Crystals that contain niobium compared by density of states near the Fermi level and volume per atom

The table below lists the density of states near the Fermi level and volume per atom of 10 crystals that contain niobium. All values were calculated with r2SCAN in VASP.

| crystal | DOS within 0.2 eV of the Fermi level (states/eV per atom) | volume per atom (Å³) |
|---|---|---|
| TiNbRu2 (P4/mmm) | 0.70 | 15.1 |
| HfTiNb2C2N2 (P3m1) | 0.20 | 10.9 |
| Nb2VCN2 (P-6m2) | 0.41 | 10.3 |
| NbCd (Pmma) | 0.72 | 19.1 |
| Nb3Mo4 (C2/m) | 0.50 | 16.6 |
| ScNbH2 (Pmmm) | 0.38 | 11.7 |
| HfNbCN (R3m) | 0.33 | 11.5 |
| Nb3Al2W3 (Pmm2) | 0.85 | 16.3 |
| Nb4W5 (P-3m1) | 0.55 | 16.7 |
| Ta3Nb (Cmmm) | 1.37 | 18.1 |

The largest volume per atom belongs to NbCd (19.1 Å³), and the smallest to Nb2VCN2 (10.3 Å³). There is a tendency here: a larger volume per atom usually goes along with a higher density of states near the Fermi level. Nb3Mo4 and TiNbRu2 go against this. With 16.6 Å³, Nb3Mo4 has the larger volume per atom (for TiNbRu2 it is 15.1 Å³), but the density of states near the Fermi level of Nb3Mo4, 0.50 states/eV per atom, is lower than that of TiNbRu2, 0.70 states/eV per atom. Keep in mind that calculations like these don't tell us whether all of these crystals can actually be made. Some of them exist only on paper.